# Table: defect formation energy and outward shift of the neighbours of point defects in crystals that contain aluminium

For 15 point defects in crystals that contain aluminium, the table lists defect formation energy and outward shift of the neighbours. These are calculated values, obtained with PET-OMAD-S in UPET.

\begin{tabular}{lrrrr}
\hline
crystal & crystal structure & defect & defect formation energy (eV) & mean outward shift of neighbours (Å) \\
\hline
Al4Ga2As3N3 & P3m1 & As-on-N antisite (next to 4 Al), cell of 36 atoms & 1.1 & 0.402 \\
Al6NiRh2Ru3 & Immm & Al-on-Ru antisite (8-fold site), cell of 24 atoms & 1.2 & 0.102 \\
AlAgTe2 & R-3m & Ag-on-Al antisite, cell of 52 atoms & 0.8 & 0.078 \\
Sr2TaAlO6 & Fm-3m & Sr vacancy, cell of 39 atoms & 8.1 & 0.069 \\
Al2Pt & antifluorite & Al vacancy, cell of 23 atoms & 1.3 & 0.049 \\
ZrAl3 & I4/mmm & Zr-on-Al antisite (site 1 of 3), cell of 40 atoms & 3.6 & 0.040 \\
AlGa7Au4 & Amm2 & Ga-on-Au antisite (next to 8 Ga), cell of 24 atoms & 0.8 & 0.015 \\
SrCaZr2Al8 & R3m & Al-on-Zr antisite (next to 12 Al, 1 Sr and 3 Zr), cell of 36 atoms & 1.9 & 0.011 \\
Ti3AlC & Pm-3m & Al vacancy, cell of 34 atoms & 3.2 & 0.006 \\
Al5Mo & R-3c & Mo vacancy, cell of 47 atoms & 1.6 & -0.004 \\
AlRu & CsCl type & Ru-on-Al antisite, cell of 32 atoms & 3.0 & -0.004 \\
Ti3Al5 & Pmmm & Ti-on-Al antisite (site 1 of 4), cell of 32 atoms & 0.1 & -0.008 \\
Al5CuWMo & P4/mmm & Cu-on-Mo antisite, cell of 32 atoms & 0.8 & -0.020 \\
TaNbAl6 & Cmmm & Nb vacancy, −0.75\% biaxial strain in the (010) plane, cell of 31 atoms & 2.3 & -0.030 \\
Al4Ni3 & C2/m & Al vacancy (site 1 of 2), cell of 34 atoms & 2.6 & -0.088 \\
\hline
\end{tabular}

The defect formation energy does not follow the outward shift of the neighbours in any clear way in this set. The outward shift of the neighbours is largest for the As-on-N antisite in Al4Ga2As3N3, at 0.402 Å, and smallest for the Al vacancy in Al4Ni3, at -0.088 Å.